**Calculated ionisation energy, band gap and electron affinity for films that contain aluminium**

Each row of the table is one of 8 films that contain aluminium, and the columns give the ionisation energy, band gap and electron affinity. All values come from calculations with r2SCAN, run in VASP. The geometries were not relaxed with the method used for the values here, but with PBEsol.

| crystal | crystal structure | film | ionisation energy (eV) | band gap (eV) | electron affinity (eV) |
|---|---|---|---|---|---|
| Al2PN(11-20) | P3m1 | 3.5 Å | 6.0 | 2.98 | 3.00 |
| Al3In2AsP4(11-20) | R3m | 4.0 Å | 6.0 | 2.32 | 3.63 |
| Al3SbAsP(010) | Cm | 4.1 Å | 5.8 | 2.10 | 3.70 |
| Al3Ga2AsP4(010) | Cm | 7.8 Å | 5.8 | 1.55 | 4.25 |
| InAlN2(010) | Pna2_1 | 16.6 Å | 5.8 | 1.77 | 4.02 |
| Al2AsP(11-20) | R3m | 17.7 Å | 5.7 | 1.30 | 4.45 |
| Al2GaInSb4(010) | Cm | 4.4 Å | 5.2 | 1.45 | 3.71 |
| Al3InO6(0001) | – | 9 Å, In at the surface | 4.7 | 2.52 | 2.14 |

Crystals with a larger electron affinity mostly have a smaller band gap, though not in every case. Not every pair follows the trend. Al2PN(11-20), whose electron affinity is larger than that of Al3InO6(0001) (3.00 eV versus 2.14 eV), has a band gap of 2.98 eV, which is larger than the 2.52 eV found for Al3InO6(0001). Of all crystals in the table, Al2PN(11-20) has the largest band gap (2.98 eV) and Al2AsP(11-20) the smallest (1.30 eV).